### Crystals of four elements and their minimum direct gap and formation energy

The minimum direct gap and formation energy shown here for 12 crystals of four elements were not measured but calculated, with PBE as implemented in VASP 6.6.1. The column for the mean atomic mass was determined by the formula of each compound, not by the calculations.

| crystal | minimum direct gap (eV) | mean atomic mass (u) | formation energy (eV/atom) |
|---|---|---|---|
| Ga6SbAs4P (R3) | 0.15 | 72.56 | −0.3006 |
| Al2InP2N (I-4m2) | 0.27 | 40.79 | −0.4551 |
| TaAg2AsO6 (R-3) | 1.38 | 56.76 | −1.3106 |
| Al3BiAs2O12 (C2) | 1.84 | 35.10 | −1.8230 |
| K3TaNb2O9 (P4mm) | 2.34 | 41.87 | −2.5961 |
| YScSi2O7 (C2/m) | 4.52 | 27.46 | −3.2137 |
| Cs4NbBiBr12 (R-3m) | 0.52 | 99.58 | −1.4110 |
| GaAuGeSe4 (I-4) | 0.56 | 93.60 | −0.3179 |
| Al2CdGeO6 (R3) | 2.60 | 33.50 | −2.1242 |
| ZrTiZn2O6 (R3) | 3.29 | 36.58 | −2.4589 |
| Ge3PbSe2S2 (Imm2) | 0.45 | 80.89 | −0.2587 |
| Al4GaInN6 (P3m1) | 1.27 | 31.38 | −0.9352 |

The formation energy and the minimum direct gap tended to move in opposite directions: where the formation energy was higher, the minimum direct gap was usually smaller. A comparison of Al4GaInN6 and Cs4NbBiBr12 gave a contrary result: Al4GaInN6 had a higher formation energy (−0.9352 eV/atom, against −1.4110 eV/atom for Cs4NbBiBr12), but its minimum direct gap was larger (1.27 eV, against 0.52 eV). A mean minimum direct gap of 2.66 eV was found for the 6 crystals that contain oxygen, and one of 0.54 eV for the rest. The minimum direct gap ranged from 0.15 eV for Ga6SbAs4P to 4.52 eV for YScSi2O7.